The table lists longitudinal speed of sound, shear modulus and elastic constant C12 for 16 crystals that contain palladium, all calculated with MACE-MPA-0 in MACE 0.3.16.

```
crystal                longitudinal speed of sound (km/s)  shear modulus (GPa)  C12 (GPa)
Co3PdSi4 (R3)                                         6.9                   90      160.6
CoNi6Pd (P4/mmm)                                      6.0                   95      164.3
FeNi2Pd (P4/mmm)                                      5.7                   90      140.2
Al2Pd (P-62m)                                         5.6                   42      121.7
FeNi2Pd (I4/mmm)                                      5.6                   80      151.4
Co2NiPd (R-3m)                                        5.5                   77      141.9
Ni2Pd (I4/mmm)                                        5.5                   81      104.4
FeNi3Pd2 (P4mm)                                       5.4                   75       97.6
Fe3PdN (Pm-3m)                                        5.3                   71       99.0
MnFePdSi (F-43m)                                      5.2                   49      138.7
AlPd (CsCl type)                                      5.2                   41      139.5
Fe3Pd4Pt (P4/mmm)                                     5.0                   74       94.2
Pd6Si2Ge (P-62m)                                      4.8                   43      154.7
Pd8Mo (I4/mmm)                                        4.8                   66       87.2
ZnAlPd (half-Heusler)                                 4.1                   11       83.6
PdGeAs (half-Heusler)                                 3.6                   11       70.5
```

- Of the crystals in the table, CoNi6Pd has the highest elastic constant C12, 164.3 GPa, and PdGeAs the lowest elastic constant C12, 70.5 GPa.
- On the whole, the crystals with a higher longitudinal speed of sound are also those with a higher elastic constant C12, with some exceptions.
- Compare Ni2Pd with Pd6Si2Ge: Ni2Pd has the higher longitudinal speed of sound, 5.5 km/s against 4.8 km/s, and still its elastic constant C12 (104.4 GPa) is lower than that of Pd6Si2Ge (154.7 GPa).
- A mean elastic constant C12 of 155.6 GPa belongs to the 3 crystals that contain cobalt. For the remaining crystals it is 114.1 GPa.
- A clear contrast appears between Co2NiPd and FeNi3Pd2: nearly equal in longitudinal speed of sound (5.5 km/s, 5.4 km/s), they differ in elastic constant C12 (141.9 GPa, 97.6 GPa).